# A look at the change in volume per atom, substitution energy and distance to the site's neighbours of point defects in crystals that contain lithium

The table below lists the change in volume per atom, substitution energy and distance to the site's neighbours of 10 point defects in crystals that contain lithium. I calculated all values with PBEsol in GPAW.

| crystal | crystal structure | defect | change in volume (%) | substitution energy (eV) | mean distance to neighbours (Å) |
|---|---|---|---|---|---|
| LiRhB2 | P-6m2 | C-doped, cell of 24 atoms | −0.42 | 0.813 | 1.498 |
| LiBr | wurtzite | Cu-doped, cell of 36 atoms | −0.73 | 2.706 | 2.446 |
| LiBeCuIr | F-43m | Ag-doped, cell of 32 atoms | 1.51 | 0.323 | 2.453 |
| LiGa2Ir | Heusler | Si-doped, cell of 32 atoms | −0.41 | −0.088 | 2.544 |
| LiGa2Ni | Heusler | Cu-doped, cell of 32 atoms | 0.93 | 0.727 | 2.589 |
| LiGa2Pt | Heusler | Zn-doped, cell of 32 atoms | 0.00 | 0.145 | 2.639 |
| Li8AlGa3Rh4 | P-43m | Hg-doped, cell of 32 atoms | 1.98 | 0.857 | 2.683 |
| LiGa2Pd | Heusler | Au-doped, cell of 32 atoms | 1.21 | 0.727 | 2.716 |
| Li2ZnCl4 | spinel | Te-doped, cell of 28 atoms | 3.37 | 3.437 | 2.734 |
| LiGaSe2 | Pna2_1 | Sb-doped, cell of 32 atoms | 1.57 | 2.347 | 2.756 |

The largest change in volume per atom in the table belongs to Te-doped Li2ZnCl4, at 3.37 %, and the smallest to Cu-doped LiBr, at −0.73 %. Crystals with a larger distance to the site's neighbours mostly turn out to have a larger change in volume per atom as well. The tendency does not hold for Zn-doped LiGa2Pt compared with Ag-doped LiBeCuIr. Although the distance to the site's neighbours of Zn-doped LiGa2Pt is larger (2.639 Å against 2.453 Å), its change in volume per atom, 0.00 %, is smaller than the 1.51 % of Ag-doped LiBeCuIr. I find Zn-doped LiGa2Pt and Hg-doped Li8AlGa3Rh4 close in distance to the site's neighbours (2.639 Å and 2.683 Å) but well apart in change in volume per atom (0.00 % and 1.98 %).